Volume per atom, formation energy and band gap in crystals that contain silicon, computed values

Calculated values only: volume per atom, formation energy and band gap of 9 crystals that contain silicon, obtained with Quantum ESPRESSO at the vdW-DF3-opt2 level.

| crystal | structure | volume per atom (Å³) | formation energy (eV/atom) | band gap (eV) |
|---|---|---|---|---|
| Si5Sn | I-4m2 | 22.5 | 0.096 | 0.28 |
| HfSiC2 | Pmc2_1 | 12.7 | -0.190 | 0.26 |
| ZnSiSbAs | I2_12_12_1 | 24.6 | -0.026 | 0.25 |
| PdPtSi | half-Heusler | 15.4 | -0.645 | 0.00 |
| PtIrSi | half-Heusler | 15.1 | -0.636 | 0.00 |
| Si5C | I-4m2 | 16.6 | 0.222 | 0.00 |
| In2CdSiAs4 | I-42m | 26.6 | -0.134 | 0.00 |
| ZnSiBiSb | I2_12_12_1 | 29.1 | 0.150 | 0.00 |
| HfMoSi | Fmmm | 16.1 | -0.483 | 0.00 |

The formation energy ranges from -0.645 eV/atom for PdPtSi to 0.222 eV/atom for Si5C. The volume per atom mostly follows the formation energy: the higher the one, the larger the other, with some exceptions. Si5C and In2CdSiAs4 go against this: Si5C has the higher formation energy (0.222 eV/atom against -0.134 eV/atom), yet its volume per atom is smaller, 16.6 Å³ against 26.6 Å³.